### Point defects in crystals that contain nitrogen: maximum atomic spin moment and maximum gap near the Fermi level

PBE0@PBE calculations in GPAW gave the maximum atomic spin moment and maximum gap near the Fermi level listed here for 7 point defects in crystals that contain nitrogen. The structures were relaxed beforehand with r2SCAN, a different method.

| crystal | crystal structure | defect | max. spin moment of an atom (μB) | max. gap near the Fermi level (eV) |
|---|---|---|---|---|
| AlBN2 | P3m1 | Ge-doped, cell of 36 atoms | 0.13 | 2.349 |
| SrMg2N2 | P4mm | N interstitial, cell of 31 atoms | 0.15 | 1.951 |
| Ta3NbN4O4 | Cm | 12.5% C | 0.17 | 1.747 |
| Si2GeN4 | Pm | Sb-doped, cell of 28 atoms | 0.17 | 2.128 |
| TaNO | P2_1/c | P-doped, cell of 24 atoms | 0.22 | 1.782 |
| AlGa2N3 | Imm2 | Ga vacancy, cell of 29 atoms | 0.23 | 1.765 |
| GaInN2 | P3m1 | In vacancy, cell of 35 atoms | 0.27 | 1.139 |

In most cases, a crystal with a larger maximum atomic spin moment has a smaller maximum gap near the Fermi level. Compare P-doped TaNO and Ta3NbN4O4 with 12.5% C: the maximum atomic spin moment of P-doped TaNO is larger (0.22 μB against 0.17 μB), but its maximum gap near the Fermi level is larger (1.782 eV against 1.747 eV). At 0.27 μB, the maximum atomic spin moment of the In vacancy in GaInN2 is the largest in the table. At 0.13 μB, that of Ge-doped AlBN2 is the smallest.